Crystals of three elements: calculated densities of states near the Fermi level

Using VASP 6.6.1 at the LDA level, the densities of states near the Fermi level were computed for 10 crystals of three elements, and the table below reports them. The geometries entering the workflow had already been relaxed using PBEsol, not the method of the property calculations. The mean atomic mass listed here is derived from the formula, not computed by the workflow.

| crystal | structure | mean atomic mass (u) | DOS within 0.2 eV of the Fermi level (states/eV per atom) |
|---|---|---|---|
| AlFe3H | Pm-3m | 39.11 | 0.978 |
| ZrMoC2 | P3m1 | 52.80 | 0.472 |
| Sc3Se3N | P-62m | 55.11 | 0.077 |
| NiPdSi2 | P2_1/m | 55.32 | 0.310 |
| NbSiAs | P4/nmm | 65.30 | 0.201 |
| Co3Ge2Se2 | R-3m | 68.57 | 0.670 |
| HfWO4 | P4/mmm | 71.05 | 0.680 |
| CeRu2Si2 | I4/mmm | 79.69 | 1.222 |
| LaAuSi | P6_3mc | 121.32 | 0.521 |
| CuAuSb | P4/nmm | 127.43 | 0.328 |

The highest density of states near the Fermi level in this set belongs to CeRu2Si2 (1.222 states/eV per atom), and the lowest density of states near the Fermi level belongs to Sc3Se3N (0.077 states/eV per atom). The values for mean atomic mass and density of states near the Fermi level appear unrelated in this table.